# Results for crystals of three elements: density and mean nearest-neighbour distance

I've put the density and mean nearest-neighbour distance of 12 crystals of three elements into the table below. The figures come from GFN1-xTB calculations run in tblite 0.8.0. The mean atomic mass follows from the formula alone and needs no calculation of this kind.

\begin{tabular}{lrrrr}
\hline
crystal & structure & mean atomic mass (u) & density (g/cm³) & mean nearest-neighbour distance (Å) \\
\hline
Si6GeSn5 & Cm & 69.56 & 4.397 & 2.46 \\
B2PN & P-4m2 & 16.65 & 3.118 & 1.75 \\
Cu3I2Br & Imm2 & 87.39 & 5.184 & 2.60 \\
Si4Sn3C & Pmm2 & 60.06 & 4.716 & 2.26 \\
Cu5Br4F & I4/mmm & 65.63 & 5.565 & 2.45 \\
SiGe5C2 & P-42m & 51.91 & 4.762 & 2.22 \\
GaAlAs2 & C222 & 61.64 & 4.487 & 2.44 \\
Ge6SnPb & P3m1 & 95.21 & 5.835 & 2.56 \\
Ga4BAs5 & R3m & 66.43 & 4.984 & 2.36 \\
AlGa2P3 & Cmc2\_1 & 43.23 & 3.247 & 2.40 \\
Al3BAs4 & P3m1 & 48.93 & 4.164 & 2.28 \\
In4AsP3 & R3m & 78.39 & 4.834 & 2.59 \\
\hline
\end{tabular}

In most cases a larger mean nearest-neighbour distance goes with a higher mean atomic mass, although there are exceptions. Take AlGa2P3 and Si4Sn3C, which do not fit: the mean nearest-neighbour distance of AlGa2P3 is larger (2.40 Å, against 2.26 Å for Si4Sn3C), whilst its mean atomic mass is lower (43.23 u, against 60.06 u). The mean nearest-neighbour distance ranges from 1.75 Å for B2PN up to 2.60 Å for Cu3I2Br.